For each of 8 crystals of space group P4/mmm that contain hydrogen, the table gives the lattice parameter a and formation energy as calculated with PET-OMAD-S in UPET.

| crystal | a (Å) | formation energy (eV/atom) |
|---|---|---|
| SiTeH2 | 3.37 | 0.2171 |
| SiH2Se | 3.35 | 0.1922 |
| Cd2AsH | 4.38 | 0.1698 |
| SiH2S | 3.36 | 0.1404 |
| LiZnH2 | 3.58 | -0.0270 |
| RbNaH2 | 3.89 | -0.1023 |
| RbKH2 | 4.09 | -0.1935 |
| Ca2AsH | 4.71 | -0.9309 |

The lattice parameter a and the formation energy tend to move in opposite directions in this set. Against this trend, Cd2AsH has a formation energy of 0.1698 eV/atom, which is higher than the -0.0270 eV/atom of LiZnH2, although its lattice parameter a of 4.38 Å is larger than the 3.58 Å of LiZnH2. The largest lattice parameter a in the table belongs to Ca2AsH (4.71 Å), the smallest to SiH2Se (3.35 Å). I split the table into the 3 crystals that contain silicon and the others. The mean lattice parameter a is 3.36 Å in the first group and 4.13 Å in the second.